**Formation energy, Poisson's ratio, maximum zone-centre phonon frequency without LO shift and transverse speed of sound of crystals that contain germanium: calculated values**

Using SevenNet and SevenNet-0, we determined the formation energy, Poisson's ratio, maximum zone-centre phonon frequency without LO shift and transverse speed of sound of 9 crystals that contain germanium. The table summarizes these results. These results did not indicate whether all listed crystals are accessible in practice, and some of them have been described only on paper.

| crystal | structure | formation energy (eV/atom) | Poisson's ratio | max. phonon at Γ, no LO shift (cm⁻¹) | transverse speed of sound (km/s) |
|---|---|---|---|---|---|
| Ge3C5 | P-43m | 0.61 | 0.2957 | 925.5 | 4.689 |
| HfGeO4 | Cmmm | -2.56 | 0.2805 | 767.1 | 3.693 |
| Fe2SiGe | P2_1 | -0.35 | 0.3414 | 371.6 | 2.558 |
| Ge2OF5 | C2/m | -2.14 | 0.3372 | 744.6 | 2.312 |
| Zn2CuGeO4 | R3m | -1.10 | 0.4111 | 526.1 | 1.882 |
| NiPtSiGe | Pm | -0.51 | 0.3963 | 348.6 | 1.807 |
| Ge11C | Cm | 0.19 | 0.3512 | 528.1 | 1.802 |
| Pd3IrSi3Ge | Pm | -0.55 | 0.4022 | 329.1 | 1.624 |
| CoAg2GeSe4 | Pmn2_1 | -0.17 | 0.3717 | 218.7 | 1.414 |

Among these crystals, the maximum zone-centre phonon frequency without LO shift was highest for Ge3C5, with 925.5 cm⁻¹, and lowest for CoAg2GeSe4, with 218.7 cm⁻¹. The data showed a general tendency for the maximum zone-centre phonon frequency without LO shift to be higher where the transverse speed of sound was higher. The tendency did not hold for Fe2SiGe compared with Ge11C: with a higher transverse speed of sound (2.558 km/s against 1.802 km/s), Fe2SiGe had a lower maximum zone-centre phonon frequency without LO shift, 371.6 cm⁻¹ against 528.1 cm⁻¹. For the 3 crystals that contain silicon, the mean maximum zone-centre phonon frequency without LO shift came to 349.8 cm⁻¹. For the remaining crystals it came to 618.4 cm⁻¹.